## Birefringence, electronic permittivity and formation energy for a set of crystals of three elements

The following table gives the calculated birefringence, electronic permittivity and formation energy for each of 7 crystals of three elements. All values were obtained with r2SCAN in the unnamed plane-wave code.

```
crystal   structure  birefringence, extraordinary less ordinary index  electronic relative permittivity  formation energy (eV/atom)
Ag4Br3Cl      Pm-3m                                            0.0000                             5.042                     -0.5668
ZnBe3Se4      P-43m                                            0.0000                             5.774                     -0.8908
Sc2InN3       P-3m1                                           -0.0485                             8.377                     -1.4129
Cs2ZrCl6      Fm-3m                                            0.0000                             2.803                     -2.3348
LaCuO2     P6_3/mmc                                           -0.1341                             4.569                     -2.4983
NaTaO3          R-3                                           -0.3171                             3.506                     -2.8690
ThZr2O6       P-31m                                           -0.1303                             4.338                     -3.7705
```

- On the whole, crystals with a higher birefringence also have a higher formation energy.
- Consider, as a counterexample, Cs2ZrCl6 and Sc2InN3. The birefringence is 0.0000 for Cs2ZrCl6 and -0.0485 for Sc2InN3, whereas the formation energy is -2.3348 eV/atom and -1.4129 eV/atom, so the formation energy of Cs2ZrCl6 is lower despite its higher birefringence.
- For the 3 crystals that contain oxygen, the mean formation energy amounts to -3.0459 eV/atom, compared with -1.3013 eV/atom for the remainder of the table.
- The highest formation energy in the table belongs to Ag4Br3Cl (-0.5668 eV/atom), the lowest to ThZr2O6 (-3.7705 eV/atom).